The following data cover 8 crystals of space group Cmcm that contain carbon. Their mean nearest-neighbour distance, formation energy and density were calculated with PBEsol, using Quantum ESPRESSO. Unlike the other values, the mean atomic mass is fixed by the formula and was not calculated.

| crystal | mean nearest-neighbour distance (Å) | formation energy (eV/atom) | mean atomic mass (u) | density (g/cm³) |
|---|---|---|---|---|
| YRe2GeC | 2.2022 | -0.305 | 109 | 11.5 |
| YRe2SiC | 2.1914 | -0.492 | 100 | 10.9 |
| HfTa2C3 | 2.2247 | -0.809 | 96 | 14.1 |
| Ta2AlC3 | 2.1606 | -0.361 | 71 | 11.2 |
| BiCN2F | 1.6832 | -0.523 | 54 | 7.0 |
| LaCN2F | 1.7571 | -1.761 | 40 | 5.1 |
| NiCN2 | 1.4416 | 0.210 | 25 | 4.5 |
| FeCN2 | 1.4551 | 0.159 | 24 | 4.1 |

At 2.2247 Å, the mean nearest-neighbour distance of HfTa2C3 is the largest in the table. The mean nearest-neighbour distance of NiCN2, at 1.4416 Å, is the smallest. The mean nearest-neighbour distances and densities broadly rise together: crystals with a larger mean nearest-neighbour distance mostly show a higher density. One departure from the tendency involves YRe2SiC and Ta2AlC3. Although YRe2SiC has the larger mean nearest-neighbour distance of the two, at 2.1914 Å against 2.1606 Å, its density of 10.9 g/cm³ is lower than the 11.2 g/cm³ of Ta2AlC3.